Computed formation energy, Poisson's ratio and transverse speed of sound of selected crystals that contain zinc

The formation energy, Poisson's ratio and transverse speed of sound of 9 crystals that contain zinc were calculated with PBEsol, using VASP, and are collected in the table.

| crystal | structure | formation energy (eV/atom) | Poisson's ratio | transverse speed of sound (km/s) |
|---|---|---|---|---|
| Li4Zn4Sb3P | P-43m | −0.365 | 0.23 | 2.61 |
| LiZnN | P2_1/c | −0.287 | 0.25 | 3.25 |
| Ta2Zn2O7 | Fd-3m | −2.214 | 0.29 | 3.12 |
| ZnBeCdTe3 | P3m1 | −0.316 | 0.30 | 1.97 |
| Zn6Mo | Fm-3m | −0.007 | 0.30 | 2.59 |
| Sc2ZnPd | Heusler | −0.624 | 0.32 | 2.60 |
| ZnHgTeSe | Pmm2 | −0.322 | 0.34 | 1.62 |
| ZnPbS2 | R-3m | −0.496 | 0.36 | 1.86 |
| ZnCdNF | P3m1 | −0.586 | 0.39 | 1.78 |

The lowest Poisson's ratio in the table is that of Li4Zn4Sb3P (0.23), and the highest Poisson's ratio is that of ZnCdNF (0.39). The data show a tendency for the Poisson's ratio to be lower in crystals whose transverse speed of sound is higher. Sc2ZnPd and ZnBeCdTe3 depart from this tendency. Sc2ZnPd has the higher transverse speed of sound (2.60 km/s against 1.97 km/s), yet its Poisson's ratio (0.32) is higher than that of ZnBeCdTe3 (0.30). With almost equal transverse speed of sound, 2.61 km/s for Li4Zn4Sb3P and 2.59 km/s for Zn6Mo, the two crystals still differ markedly in Poisson's ratio, at 0.23 and 0.30.